Results for crystals of space group Immm: densities of states near the Fermi level

We calculated the densities of states near the Fermi level of 7 crystals of space group Immm with LDA. The runs were done in FLEUR MaX-R8.1. The table below collects the results. We used structures relaxed previously with PBE. The calculations do not produce the mean atomic mass. We obtain it from the formula of each crystal.

| crystal | mean atomic mass (u) | DOS within 0.2 eV of the Fermi level (states/eV per atom) |
|---|---|---|
| MgZr2TiBi2 | 112.10 | 0.68 |
| Hf2SnSe6 | 105.50 | 0.43 |
| Ta3Mo2C5 | 79.48 | 0.45 |
| TiTaSi2 | 71.25 | 0.49 |
| Al2CuAg2 | 66.65 | 0.29 |
| Al2Sn | 57.56 | 0.45 |
| Nb2CrN3 | 46.64 | 0.62 |

The density of states near the Fermi level and the mean atomic mass show no clear relation in this table. Among these crystals, the density of states near the Fermi level is highest for MgZr2TiBi2 (0.68 states/eV per atom). It is lowest for Al2CuAg2 (0.29 states/eV per atom).